# Calculated mean nearest-neighbour distance and linear thermal expansion coefficient at 300 K of crystals of three elements

Below are 10 crystals of three elements with their mean nearest-neighbour distance and linear thermal expansion coefficient at 300 K. All values come from PET-OMAD-S calculations run in UPET.

```
crystal,mean nearest-neighbour distance (Å),linear thermal expansion at 300 K (×10⁻⁶/K)
Al3InP4 (R3m),2.384,3.4
Ga2BP3 (P3m1),2.153,4.2
NiW2B2 (Immm),2.084,5.9
Hf3TiH8 (I4/mmm),1.957,6.4
TaAl2B6 (R-3m),1.951,7.6
HfPdSi (half-Heusler),2.598,7.7
YPtSb (half-Heusler),2.829,9.2
NaNbS2 (P6_3/mmc),2.562,12.1
TlSbTe2 (R-3m),3.131,25.6
Ag2BrCl (P4/mmm),2.774,31.4
```

TlSbTe2 has the largest mean nearest-neighbour distance, at 3.131 Å. TaAl2B6 has the smallest, at 1.951 Å. The linear thermal expansion coefficient at 300 K mostly follows the mean nearest-neighbour distance. A crystal whose mean nearest-neighbour distance is larger usually also has a larger linear thermal expansion coefficient at 300 K. An exception appears with Al3InP4, whose mean nearest-neighbour distance of 2.384 Å exceeds that of TaAl2B6 (1.951 Å). Its linear thermal expansion coefficient at 300 K, 3.4 ×10⁻⁶/K, is nevertheless smaller than that of TaAl2B6, 7.6 ×10⁻⁶/K.